### Crystals that contain nickel: volume per atom and density

Below are RPBE results for 11 crystals that contain nickel. The calculations were run in the unnamed plane-wave code and give the volume per atom and density of each crystal.

```
crystal      structure  volume per atom (Å³)  density (g/cm³)
Ni2Ir3Ru          P3m1                 13.61            16.16
FeNi2Ir3          P3m1                 13.09            15.86
NiPt2Ru         P4/mmm                 14.59            15.64
Ni2CuIr3          P3m1                 13.47            15.56
Ni2AgIr3          P3m1                 14.32            15.50
NiRu11            Pmm2                 13.78            11.75
Ni2Pt2Si3Ge         Pm                 14.55             9.48
Ti2NiRu         P4/mmm                 14.48             7.33
Mg2Co3Ni3C2      P-4m2                 11.17             6.33
NiRuSi4         P4/mmm                 14.48             5.20
NiSi2         fluorite                 13.70             4.64
```

Of all crystals listed, NiPt2Ru has the largest volume per atom (14.59 Å³). Mg2Co3Ni3C2 has the smallest volume per atom (11.17 Å³). Density and volume per atom show no clear relation in this table. Density equals the mean atomic mass divided by the volume per atom. With the mass in u and the volume in Å³, the quotient is multiplied by 1.6605 to give g/cm³.